We calculate volume per atom and density for 12 crystals that contain aluminium with PBE, using Quantum ESPRESSO 7.5, and list them below. The mean atomic mass is not a calculated result. It follows from the formula.

\begin{tabular}{lrrr}
\hline
crystal & mean atomic mass (u) & volume per atom (Å³) & density (g/cm³) \\
\hline
Al2GaSbAs2 (Cm) & 65.88 & 25.635 & 4.268 \\
Al3GaBAs5 (R3m) & 53.61 & 21.988 & 4.048 \\
CsAlSO (Pmm2) & 51.99 & 22.988 & 3.755 \\
Al3Ag (Cu3Au type) & 47.20 & 16.920 & 4.633 \\
TiNbAl4Ru2 (P-4m2) & 56.36 & 15.032 & 6.225 \\
AlIn2N3 (Cmc2\_1) & 49.77 & 13.931 & 5.933 \\
Al2Cu (Cmcm) & 39.17 & 14.647 & 4.441 \\
Al2GaInS6 (R3) & 43.09 & 19.123 & 3.741 \\
AlGaIn2Se6 (R3) & 80.02 & 24.085 & 5.517 \\
AlAgO2 (P6\_3/mmc) & 41.71 & 11.419 & 6.065 \\
Al2O3 (C2/m) & 20.39 & 9.604 & 3.526 \\
AlGa2P3 (Imm2) & 43.23 & 20.890 & 3.436 \\
\hline
\end{tabular}

Of all entries, Al2GaSbAs2 has the largest volume per atom, 25.635 Å³, and Al2O3 the smallest, 9.604 Å³. Crystals with a higher mean atomic mass tend to have a larger volume per atom as well. Exceptions exist, among them TiNbAl4Ru2 and AlGa2P3. The mean atomic mass of TiNbAl4Ru2 is higher (56.36 u versus 43.23 u), while its volume per atom is smaller (15.032 Å³ versus 20.890 Å³). A further exception involves AlIn2N3 and Al2GaInS6. Of the two, AlIn2N3 has the higher mean atomic mass (49.77 u versus 43.09 u) and yet the smaller volume per atom (13.931 Å³ versus 19.123 Å³). The mean volume per atom is 22.344 Å³ for the 5 crystals that contain gallium and 14.934 Å³ for all others.